# Crystals of space group P4/mmm: volume per atom, density of states near the Fermi level and formation energy

Below are 10 crystals of space group P4/mmm with their volume per atom, density of states near the Fermi level and formation energy, calculated with AM05 using VASP. The mean atomic mass is not a calculated result. It follows from the formula.

```
crystal   volume per atom (Å³)  DOS within 0.2 eV of the Fermi level (states/eV per atom)  mean atomic mass (u)  formation energy (eV/atom)
NbAlRu2                  14.31                                                      0.308                    81                     -0.5667
In2Au                    22.61                                                      0.335                   142                     -0.1277
Al3Ni2Ru                 12.26                                                      0.379                    50                     -0.6804
CoRuSi4                  13.50                                                      0.411                    45                     -0.4725
Pt2SiGe                  15.16                                                      0.483                   123                     -0.3204
Mn2ZnNi                  12.27                                                      0.598                    58                      0.0901
NbAlCu2                  13.69                                                      0.630                    62                     -0.1243
CoNiC2                    7.57                                                      0.734                    35                      1.2151
Mn2Ni5Pt                 11.41                                                      1.105                    75                     -0.1310
ZnNiRu2                  12.55                                                      1.270                    82                      0.2091
```

Of all entries, In2Au has the largest volume per atom (22.61 Å³) and CoNiC2 the smallest volume per atom (7.57 Å³). Crystals with a larger volume per atom tend to have a higher mean atomic mass as well. CoRuSi4 and Mn2Ni5Pt run the other way. The volume per atom of CoRuSi4, at 13.50 Å³, is larger than the 11.41 Å³ of Mn2Ni5Pt, yet the mean atomic mass of CoRuSi4 is lower, at 45 u against 75 u. Here is a further case. ZnNiRu2 has a volume per atom of 12.55 Å³ and a mean atomic mass of 82 u. NbAlCu2 has a larger volume per atom of 13.69 Å³, yet its mean atomic mass is lower, at 62 u. The mean volume per atom is 11.21 Å³ among the 5 crystals that contain nickel and 15.85 Å³ among the others.